## Crystals that contain copper and their bulk moduli

The bulk moduli given below for 16 crystals that contain copper were obtained from PBEsol calculations performed with the unnamed code. The mean atomic mass requires no calculation, being determined by the composition of each crystal.

```
crystal     structure  bulk modulus (GPa)  mean atomic mass (u)
Al2Cu          P4/mmm                  99                  39.2
Al2Cu          I4/mcm                 109                  39.2
CuAl            Pm-3m                 130                  45.3
MgCu2           Fd-3m                 106                  50.5
Ti2Cu          I4/mmm                 137                  53.1
Cu3Si          I4/mmm                 168                  54.7
Cu3Si        P6_3/mmc                 168                  54.7
CuInS2   chalcopyrite                  76                  60.6
PdCu3N          Pm-3m                 192                  62.2
Zn8Cu5          I-43m                 128                  64.7
Cu3Ge        P6_3/mmc                 149                  65.8
Cu3Ge           P-6m2                 132                  65.8
TaCuN2           R-3m                 217                  68.1
Cu3Pd           Pm-3m                 178                  74.3
CuAu3          I4/mmm                 173                 163.6
CuAu3        P6_3/mmc                 171                 163.6
```

As a rule, though not in every case, the bulk modulus is higher for crystals whose mean atomic mass is higher. A comparison of CuInS2 and CuAl runs against this tendency. CuInS2 has the higher mean atomic mass of the two (60.6 u against 45.3 u), while its bulk modulus (76 GPa) is lower than that of CuAl (130 GPa). Across the table, the bulk modulus is highest for TaCuN2 (217 GPa) and lowest for CuInS2 (76 GPa).